Density of states near the Fermi level and work function for a set of films that contain magnesium

The table below gives the density of states near the Fermi level and work function of 15 films that contain magnesium. All values were calculated with PBEsol in VASP 6.6.1. We took the crystal structures from an earlier relaxation with PBE.

\begin{tabular}{lrrrr}
\hline
crystal & crystal structure & film & DOS within 0.2 eV of the Fermi level (states/eV per atom) & work function (eV) \\
\hline
Mg2AgAu(111) & – & 7 Å, Mg at the surface & 0.401 & 4.06 \\
MgCd(110) & Pmma & 8.2 Å & 0.380 & 3.89 \\
MgB2(11-20) & P6/mmm & 7.7 Å & 0.338 & 4.47 \\
Mg2Al5Ni7(110) & – & 14 Å, Mg at the surface & 0.445 & 4.08 \\
Mg2Sn2As3(11-20) & R3m & 10.1 Å & 0.158 & 4.25 \\
Ca6Mg4N5(11-20) & – & 9 Å, Mg at the surface & 0.385 & 3.27 \\
SrMgFeO4(001) & – & 12 Å, Mg at the surface & 0.181 & 4.72 \\
MgCu2SnSe4(100) & C2/m & 19.0 Å & 0.324 & 5.43 \\
Li2Mg(100) & Cmcm & 4.9 Å & 0.592 & 2.77 \\
MgHf2IN3(110) & P4/mmm & 11.2 Å & 0.299 & 4.86 \\
LiMgHgPd(110) & F-43m & 9.2 Å & 0.453 & 4.09 \\
MgIn(110) & P4/mmm & 9.3 Å & 0.455 & 3.98 \\
Ca3Mg2Al5Si5(11-20) & – & 10 Å, Mg at the surface & 0.488 & 4.50 \\
Ca6MgAu(100) & C2/m & 11.8 Å & 1.023 & 2.80 \\
MgHgS2(110) & P4/mmm & 13.6 Å & 0.217 & 4.95 \\
\hline
\end{tabular}

If one sorts the crystals by density of states near the Fermi level, the work function mostly moves the other way: a higher density of states near the Fermi level tends to come with a smaller work function. Compare Ca3Mg2Al5Si5(11-20) with MgCd(110). The density of states near the Fermi level of Ca3Mg2Al5Si5(11-20) is higher (0.488 states/eV per atom against 0.380 states/eV per atom), while its work function is larger (4.50 eV against 3.89 eV), contrary to the tendency.